# Calculated densities of states near the Fermi level of crystals that contain tellurium

For 6 crystals that contain tellurium I computed the densities of states near the Fermi level with PBEsol in Elk. The table gives the results. The geometries used here had been relaxed with PBE+D3(BJ) in advance. Only the mean atomic mass is not a calculated quantity here, since it follows from the formula.

\begin{tabular}{lrrr}
\hline
crystal & structure & DOS within 0.2 eV of the Fermi level (states/eV per atom) & mean atomic mass (u) \\
\hline
ReTeS & P6\_3mc & 0.8 & 115.29 \\
PtTe2 & CdI2 type & 0.4 & 150.09 \\
ZrTe2 & CdI2 type & 0.3 & 115.47 \\
HfSnTeSe3 & Cm & 0.3 & 110.29 \\
Sn2TeS3 & P3m1 & 0.2 & 76.87 \\
Hf2TeS3 & P3m1 & 0.2 & 96.79 \\
\hline
\end{tabular}

ReTeS and ZrTe2 have nearly the same mean atomic mass (115.29 u and 115.47 u) but clearly different densities of states near the Fermi level (0.8 states/eV per atom and 0.3 states/eV per atom). The mean atomic mass and the density of states near the Fermi level tend to go together: a higher mean atomic mass mostly comes with a higher density of states near the Fermi level. One exception is PtTe2: its mean atomic mass is higher than that of ReTeS (150.09 u against 115.29 u), yet its density of states near the Fermi level is lower (0.4 states/eV per atom against 0.8 states/eV per atom).